**Table of densities of states near the Fermi level for crystals that contain gold**

Below are 8 crystals that contain gold with their densities of states near the Fermi level. The values come from calculations with r2SCAN+SOC, run in the unnamed plane-wave code. All calculations start from structures relaxed with r2SCAN. The mean atomic mass was not calculated with the other values. It is taken from the formula.

```
crystal     structure  mean atomic mass (u)  DOS within 0.2 eV of the Fermi level (states/eV per atom)
AgAuPb3            C2                 185.3                                                       0.40
SrZnAu5         I-4m2                 162.5                                                       0.36
InAu3Sb2       I4/mmm                 158.2                                                       0.39
In2Au2PdSb        R3m                 142.0                                                       0.40
AuSn4            Ccce                 134.4                                                       0.41
AuPd2Sn         P-6m2                 132.1                                                       0.31
Y5AuTe4          I4/m                 115.2                                                       0.35
Nb8Au          I4/mmm                 104.5                                                       0.83
```

Sorting these crystals by density of states near the Fermi level gives no clear order in mean atomic mass. Of these crystals, Nb8Au has the highest density of states near the Fermi level, at 0.83 states/eV per atom. AuPd2Sn has the lowest density of states near the Fermi level, at 0.31 states/eV per atom.